The table summarizes LDA results from SIESTA for the Fermi velocity and density of states near the Fermi level of 10 crystals that contain nitrogen. The structures used here come from a prior relaxation with PBEsol. Unlike the other columns, the mean atomic mass comes from the formula alone rather than from the calculations.

| crystal | structure | mean atomic mass (u) | mean Fermi velocity (×10⁵ m/s) | DOS within 0.2 eV of the Fermi level (states/eV per atom) |
|---|---|---|---|---|
| ZrHfCN | R3m | 74 | 8.54 | 0.24 |
| ZrHfN2 | P-6m2 | 74 | 5.93 | 0.26 |
| TaN | NiAs type | 97 | 4.90 | 0.26 |
| NbN | NiAs type | 53 | 4.72 | 0.21 |
| VWN2 | P-6m2 | 66 | 4.46 | 0.47 |
| HfVN2 | P-6m2 | 64 | 3.92 | 0.59 |
| VMoN2 | P-6m2 | 44 | 3.85 | 0.38 |
| NbVN2 | P-6m2 | 43 | 2.49 | 0.17 |
| ZrMoN2 | P-6m2 | 54 | 2.37 | 0.27 |
| TiMoN2 | P-6m2 | 43 | 2.08 | 0.35 |

Looking down the table, the crystals with a higher Fermi velocity mostly show a higher mean atomic mass as well. Not every crystal follows this pattern. Compare NbN and HfVN2, whose Fermi velocity values are 4.72 ×10⁵ m/s and 3.92 ×10⁵ m/s, respectively. Although the Fermi velocity of NbN is higher, its mean atomic mass (53 u) is lower than that of HfVN2 (64 u). At one end of the range sits ZrHfCN, with a Fermi velocity of 8.54 ×10⁵ m/s. At the other end is TiMoN2, with 2.08 ×10⁵ m/s.